We ran PET-OMat-S calculations in UPET on 16 crystals that contain titanium, and what you see in the table are the resulting Poisson's ratio and elastic constant C11.

| crystal | Poisson's ratio | C11 (GPa) |
|---|---|---|
| ZrTiCu (P4/nmm) | 0.35 | 122 |
| Ti4Al3CoCu8 (P4/mmm) | 0.36 | 134 |
| TiFePdSi2 (I-4m2) | 0.34 | 205 |
| Ti4NiP (P4/mcc) | 0.33 | 214 |
| TiCu3 (Fm-3m) | 0.38 | 228 |
| Ti3CdN (Pm-3m) | 0.30 | 246 |
| Ti3V3Si2Ge (P-62m) | 0.31 | 259 |
| TiNbSi (P-62m) | 0.27 | 290 |
| Ti3Cr3Al2C4 (P3m1) | 0.23 | 315 |
| TiSiC2 (R3m) | 0.33 | 315 |
| Ti2Si3C5 (R3m) | 0.29 | 336 |
| TiTa3Co8 (P3m1) | 0.30 | 361 |
| ZrTiNb2N4 (R3m) | 0.31 | 391 |
| Ti4CN2 (I4/mmm) | 0.25 | 425 |
| TiMoN2 (P-6) | 0.29 | 436 |
| HfTi2C2N (I4mm) | 0.21 | 465 |

For Poisson's ratio, the two ends are TiCu3 at 0.38 and HfTi2C2N at 0.21. Now compare Poisson's ratio with elastic constant C11: crystals with a higher Poisson's ratio mostly have a lower elastic constant C11. Against the trend, ZrTiNb2N4 has a higher Poisson's ratio than TiNbSi, 0.31 against 0.27, and an elastic constant C11 that is higher, 391 GPa against 290 GPa. Going by the trend, TiSiC2 has the higher Poisson's ratio, 0.33 against 0.30 for Ti3CdN, so one would expect the usual ordering in elastic constant C11. It does not hold here either, since 315 GPa for TiSiC2 is higher than 246 GPa for Ti3CdN. The 3 crystals that contain copper have a mean Poisson's ratio of 0.36, and the rest have one of 0.29.